This table lists the density and mean nearest-neighbour distance of 13 crystals of space group I4/mmm, calculated with PET-MAD-S 1.6 in UPET. The mean atomic mass column comes straight from the chemical formula, not from the calculations.

| crystal | mean atomic mass (u) | density (g/cm³) | mean nearest-neighbour distance (Å) |
|---|---|---|---|
| AgBi2 | 175 | 10.7 | 3.146 |
| Nb4CN2 | 59 | 8.0 | 2.166 |
| Ru3W2 | 134 | 15.2 | 2.641 |
| Nb2Mo3 | 95 | 9.5 | 2.758 |
| Sr2ZnN2 | 54 | 4.7 | 2.108 |
| LaFe2Si2 | 61 | 6.2 | 2.439 |
| BaRh2Ge2 | 98 | 7.5 | 2.639 |
| Ge | 73 | 4.9 | 2.454 |
| Sc3GaN4 | 33 | 5.0 | 2.192 |
| AgPt2 | 166 | 17.3 | 2.783 |
| Bi2TeO2 | 116 | 9.4 | 2.559 |
| SrCu2As2 | 73 | 6.4 | 2.629 |
| VAl3 | 33 | 3.8 | 2.648 |

At 3.146 Å, the mean nearest-neighbour distance of AgBi2 is the largest mean nearest-neighbour distance here. The smallest mean nearest-neighbour distance is that of Sr2ZnN2, at 2.108 Å. The mean atomic mass and the mean nearest-neighbour distance mostly move together, so a higher mean atomic mass usually means a larger mean nearest-neighbour distance. Not every pair fits. The mean atomic mass of Ge is higher than that of VAl3 (73 u against 33 u), and still the mean nearest-neighbour distance of Ge is smaller (2.454 Å against 2.648 Å).